# Table of estimated Vickers hardness, density and volume per atom for crystals of space group R3m

This table collects calculated estimated Vickers hardness, density and volume per atom for 13 crystals of space group R3m, obtained with PBE in VASP 6.6.1.

| crystal | estimated Vickers hardness (GPa) | density (g/cm³) | volume per atom (Å³) |
|---|---|---|---|
| Si9Sn | 7.51 | 2.83 | 21.77 |
| Ga7As2P5 | 7.25 | 4.35 | 21.63 |
| Ga2AsP | 6.88 | 4.57 | 22.27 |
| InBSbP | 6.69 | 5.17 | 22.35 |
| Al5As3P2 | 6.43 | 3.12 | 22.43 |
| Ga5As4P | 6.41 | 4.88 | 23.14 |
| GaAlAs2 | 6.08 | 4.32 | 23.67 |
| AlGaSbP | 5.58 | 4.07 | 25.47 |
| AlIn4As4P | 4.28 | 4.90 | 27.70 |
| In2AsP | 4.21 | 4.97 | 28.01 |
| Al5As2PN2 | 4.05 | 3.28 | 17.38 |
| AlGaIn2Sb4 | 3.42 | 5.08 | 33.25 |
| AlIn3Sb3As | 3.25 | 5.10 | 33.03 |

Of all entries, Si9Sn has the highest estimated Vickers hardness (7.51 GPa) and AlIn3Sb3As the lowest estimated Vickers hardness (3.25 GPa). In general, the volume per atom is smaller where the estimated Vickers hardness is higher. Al5As3P2 has a higher estimated Vickers hardness than Al5As2PN2, 6.43 GPa against 4.05 GPa. Its volume per atom is nevertheless larger, 22.43 Å³ against 17.38 Å³. The 5 crystals that contain indium have a mean estimated Vickers hardness of 4.37 GPa. The others have a mean estimated Vickers hardness of 6.27 GPa.